Bulk modulus, elastic constant C13 and longitudinal speed of sound computed for crystals that contain germanium

The table lists bulk modulus, elastic constant C13 and longitudinal speed of sound for 14 crystals that contain germanium, calculated with PBEsol in VASP 6.6.1.

| crystal | structure | bulk modulus (GPa) | C13 (GPa) | longitudinal speed of sound (km/s) |
|---|---|---|---|---|
| CsGeBrCl2 | P4/mmm | 29 | 10 | 3.57 |
| GeSnTeSe | R3m | 45 | 30 | 3.67 |
| MgGeN2 | R3m | 139 | 60 | 7.33 |
| ZrSi3GeSnN8 | R3m | 221 | 119 | 8.39 |
| SrAlGeH | P3m1 | 52 | 23 | 5.11 |
| BaGe2 | CdI2 type | 49 | 33 | 3.93 |
| ZrHfGe2 | P4/mmm | 123 | 37 | 4.66 |
| GeSiC2 | P-4m2 | 204 | 127 | 9.57 |
| SiGe5 | P-3m1 | 73 | 30 | 5.41 |
| HfNiGe | P6_3mc | 163 | 97 | 5.05 |
| AlCo2Ge2 | P-3m1 | 157 | 102 | 5.91 |
| ZrGe2O6 | P-31m | 226 | 153 | 8.09 |
| CuAgGe2 | P-3m1 | 93 | 64 | 4.12 |
| SrCuPdGe2 | I-4m2 | 87 | 67 | 4.35 |

The highest elastic constant C13 belongs to ZrGe2O6, at 153 GPa. The lowest elastic constant C13 belongs to CsGeBrCl2, at 10 GPa. In most cases a crystal with a higher bulk modulus also has a higher elastic constant C13. MgGeN2 is an exception: its bulk modulus is higher than that of SrCuPdGe2 (139 GPa against 87 GPa), yet its elastic constant C13 is lower (60 GPa against 67 GPa).